Mean nearest-neighbour distance and density for crystals that contain oxygen

The mean nearest-neighbour distance and density given below for 8 crystals that contain oxygen were obtained from PET-OMAD-S calculations performed with UPET. Unlike the other columns, the mean atomic mass is obtained from the formula alone and not from the calculations.

| crystal | structure | mean atomic mass (u) | mean nearest-neighbour distance (Å) | density (g/cm³) |
|---|---|---|---|---|
| BeO | rock salt | 12.51 | 1.8106 | 3.5 |
| ZnAl2O4 | spinel | 26.19 | 1.9223 | 4.6 |
| Sr2TiO4 | I4/mmm | 41.01 | 2.0960 | 5.1 |
| GaIn3Cu4O8 | P2/m | 49.77 | 1.9009 | 6.4 |
| CaCd3O4 | Pm-3m | 55.16 | 2.3561 | 7.0 |
| NaLaTa2O6 | P4/mmm | 61.98 | 2.1547 | 8.1 |
| ZrHf3O8 | Pmmm | 62.89 | 2.1769 | 9.8 |
| PtSO | Cmmm | 81.05 | 2.1292 | 9.5 |

There is a broad tendency for the mean nearest-neighbour distance to increase with the density: entries with a higher density mostly show a larger mean nearest-neighbour distance. PtSO and CaCd3O4 provide a counterexample. The density of PtSO is higher (9.5 g/cm³ against 7.0 g/cm³), but the mean nearest-neighbour distance of PtSO is smaller (2.1292 Å against 2.3561 Å).